Crystals that contain lead: effective hole mass and volume per atom

The effective hole mass and volume per atom given here for 14 crystals that contain lead are results of r2SCAN calculations carried out with GPAW.

```json
[
  {"crystal": "MgWPb2O6", "structure": "Fm-3m", "hole mass (mₑ)": 0.483, "volume per atom (Å³)": 12.661},
  {"crystal": "ZnWPb2O6", "structure": "Fm-3m", "hole mass (mₑ)": 0.529, "volume per atom (Å³)": 12.759},
  {"crystal": "PbTiO3", "structure": "P4mm", "hole mass (mₑ)": 0.517, "volume per atom (Å³)": 13.199},
  {"crystal": "ZrHfTiPb3O9", "structure": "P3m1", "hole mass (mₑ)": 0.737, "volume per atom (Å³)": 13.801},
  {"crystal": "BaSn2PbO6", "structure": "Amm2", "hole mass (mₑ)": 1.401, "volume per atom (Å³)": 13.885},
  {"crystal": "ZnPbS2", "structure": "P-4m2", "hole mass (mₑ)": 0.592, "volume per atom (Å³)": 26.293},
  {"crystal": "Pb2SeS", "structure": "P4/nmm", "hole mass (mₑ)": 0.140, "volume per atom (Å³)": 28.003},
  {"crystal": "CdPbS2", "structure": "P-4m2", "hole mass (mₑ)": 0.811, "volume per atom (Å³)": 30.119},
  {"crystal": "CdPb2Te3", "structure": "P-3m1", "hole mass (mₑ)": 0.415, "volume per atom (Å³)": 32.322},
  {"crystal": "PbCl2", "structure": "rutile", "hole mass (mₑ)": 1.183, "volume per atom (Å³)": 33.458},
  {"crystal": "Cs2SnPbBr2Cl4", "structure": "I4/mmm", "hole mass (mₑ)": 0.137, "volume per atom (Å³)": 37.061},
  {"crystal": "HgPb5Te3S3", "structure": "P3m1", "hole mass (mₑ)": 0.776, "volume per atom (Å³)": 38.087},
  {"crystal": "CdPbTe2", "structure": "P3m1", "hole mass (mₑ)": 0.477, "volume per atom (Å³)": 40.568},
  {"crystal": "CsPbI3", "structure": "cubic perovskite", "hole mass (mₑ)": 0.149, "volume per atom (Å³)": 51.160}
]
```

No clear relation between the effective hole mass and the volume per atom is seen in this table. BaSn2PbO6 has the largest effective hole mass of the table, 1.401 mₑ, and Cs2SnPbBr2Cl4 the smallest, 0.137 mₑ.